Here we have 13 crystals that contain cobalt, and the table gives their maximum atomic spin moment and formation energy as we calculate them with PBEsol in GPAW. The mean atomic mass in the table doesn't come from the calculations. We get it straight from the formula.

```json
[
  {"crystal": "Fe9Co5Ni2 (P4/mmm)", "mean atomic mass (u)": 57, "max. spin moment of an atom (μB)": 2.70, "formation energy (eV/atom)": 0.004},
  {"crystal": "Co2NiPtSi4 (Pmm2)", "mean atomic mass (u)": 60, "max. spin moment of an atom (μB)": 0.31, "formation energy (eV/atom)": -0.535},
  {"crystal": "Co4PdPt2Ir (P2/c)", "mean atomic mass (u)": 116, "max. spin moment of an atom (μB)": 1.89, "formation energy (eV/atom)": 0.047},
  {"crystal": "FeCoO2 (P2/m)", "mean atomic mass (u)": 37, "max. spin moment of an atom (μB)": 3.41, "formation energy (eV/atom)": -0.793},
  {"crystal": "Co3Sn2TeSe (R3m)", "mean atomic mass (u)": 89, "max. spin moment of an atom (μB)": 0.23, "formation energy (eV/atom)": -0.141},
  {"crystal": "InCo3Cu3Ag3Pd2 (P3m1)", "mean atomic mass (u)": 85, "max. spin moment of an atom (μB)": 1.65, "formation energy (eV/atom)": 0.193},
  {"crystal": "ZnCoSiO4 (Imma)", "mean atomic mass (u)": 31, "max. spin moment of an atom (μB)": 2.41, "formation energy (eV/atom)": -1.677},
  {"crystal": "Ta2CoRu (P4/mmm)", "mean atomic mass (u)": 130, "max. spin moment of an atom (μB)": 1.18, "formation energy (eV/atom)": -0.209},
  {"crystal": "In4CoAg6Au (Cm)", "mean atomic mass (u)": 114, "max. spin moment of an atom (μB)": 1.08, "formation energy (eV/atom)": 0.004},
  {"crystal": "Fe3Co5 (P3m1)", "mean atomic mass (u)": 58, "max. spin moment of an atom (μB)": 2.04, "formation energy (eV/atom)": 0.052},
  {"crystal": "MgCoO2 (Pmn2_1)", "mean atomic mass (u)": 29, "max. spin moment of an atom (μB)": 2.43, "formation energy (eV/atom)": -1.579},
  {"crystal": "CoWGe (P-62m)", "mean atomic mass (u)": 105, "max. spin moment of an atom (μB)": 0.62, "formation energy (eV/atom)": -0.008},
  {"crystal": "Fe2CoNi5 (Pmmm)", "mean atomic mass (u)": 58, "max. spin moment of an atom (μB)": 2.74, "formation energy (eV/atom)": -0.073}
]
```

When the maximum atomic spin moment goes up, the mean atomic mass mostly goes down. Compare Co4PdPt2Ir with Co2NiPtSi4. With 1.89 μB against 0.31 μB, Co4PdPt2Ir has the larger maximum atomic spin moment, yet its mean atomic mass of 116 u comes out higher than the 60 u we find for Co2NiPtSi4. The maximum atomic spin moment runs from 0.23 μB for Co3Sn2TeSe up to 3.41 μB for FeCoO2.